### A table of transverse speed of sound, longitudinal speed of sound and bulk modulus for crystals of space group C2/m

Here we look at 11 crystals of space group C2/m. For each one, the table gives the transverse speed of sound, longitudinal speed of sound and bulk modulus, calculated with PBEsol using the unnamed plane-wave code.

| crystal | transverse speed of sound (km/s) | longitudinal speed of sound (km/s) | bulk modulus (GPa) |
|---|---|---|---|
| YSc4N5 | 5.643 | 9.181 | 199.59 |
| VW2Si6 | 4.580 | 7.360 | 216.79 |
| Hf2TiNbC4 | 4.508 | 7.361 | 270.81 |
| Al2Ga2SnO8 | 3.857 | 7.234 | 162.89 |
| Al2NiRh | 3.077 | 6.124 | 170.91 |
| Mg2Nb2O7 | 2.921 | 6.248 | 107.33 |
| Ba6NO3F2 | 2.271 | 4.170 | 63.83 |
| Nb2S5 | 2.131 | 4.139 | 31.18 |
| Bi4AsIO4 | 1.999 | 3.473 | 63.06 |
| CdSn5Se6 | 1.976 | 3.746 | 55.94 |
| Cs2CuAuO2 | 1.045 | 2.222 | 19.62 |

Among these crystals, the bulk modulus is highest for Hf2TiNbC4, where it reaches 270.81 GPa. It is lowest for Cs2CuAuO2, at 19.62 GPa. Comparing any two crystals in the table, the one with the higher bulk modulus will usually have the higher transverse speed of sound too. This is a general pattern rather than a rule without exceptions. One exception is given by Hf2TiNbC4 and YSc4N5, with values of bulk modulus of 270.81 GPa and 199.59 GPa and values of transverse speed of sound of 4.508 km/s and 5.643 km/s. Here the crystal with the higher bulk modulus, Hf2TiNbC4, has the lower transverse speed of sound. If we pick out the 5 crystals that contain oxygen, their mean bulk modulus comes to 83.35 GPa. The others have a mean bulk modulus of 157.54 GPa.